## Calculated density and formation energy of crystals that contain nitrogen

For 19 crystals that contain nitrogen, the density and formation energy were calculated with PET-MAD-S 1.6+D3(BJ), using UPET 0.3.1. The table collects the results. Mean atomic masses are given by the formula of each crystal and are not results of the calculations.

```
crystal              density (g/cm³)  formation energy (eV/atom)  mean atomic mass (u)
Si3GeSn2N8 (Pm)                  4.9                       −0.53                  36.2
Al2PN (Pmc2_1)                   2.8                       −0.98                  24.7
BaSr3H6Se12N2 (P-6)              4.4                       −0.58                  57.6
TaNbN2 (Imm2)                   11.7                       −1.40                  75.5
Zr3N4 (I-43d)                    5.1                       −1.64                  47.1
BiSbN2F2 (C2/c)                  7.6                       −0.86                  66.1
AlH4NF4 (I4/mcm)                 2.5                       −2.13                  12.1
Y2Sc3Al2N7 (R3m)                 4.9                       −1.88                  33.2
YSc3Al2N6 (Pmm2)                 4.6                       −1.85                  30.1
YSc2InN4 (C2/m)                  5.9                       −1.65                  43.7
Zn2NCl (P3m1)                    4.6                       −0.48                  45.1
Ga5InN6 (R3)                     6.4                       −0.61                  45.6
B4PN3 (P-6m2)                    2.1                       −0.33                  14.5
Hf3Si3N8 (R3)                    7.6                       −1.40                  52.3
InB5PN5 (Cm)                     3.0                       −0.95                  22.5
Al3Ga2InN6 (P1)                  5.1                       −1.08                  34.9
InAlN2 (R-3m)                    6.9                       −0.64                  42.5
Y3Sc2InN6 (Pm)                   5.9                       −1.78                  46.3
ZrPbN2 (P3m1)                    6.9                       −0.75                  81.6
```

B4PN3 has the highest formation energy in the table, −0.33 eV/atom, and AlH4NF4 has the lowest, at −2.13 eV/atom. Sorting by formation energy leaves the mean atomic mass without a recognisable pattern. A mean formation energy of −1.79 eV/atom holds for the 4 crystals that contain yttrium, against −0.96 eV/atom for the rest. A calculated result does not mean that the crystal can be made. Some of these crystals are so far only on paper.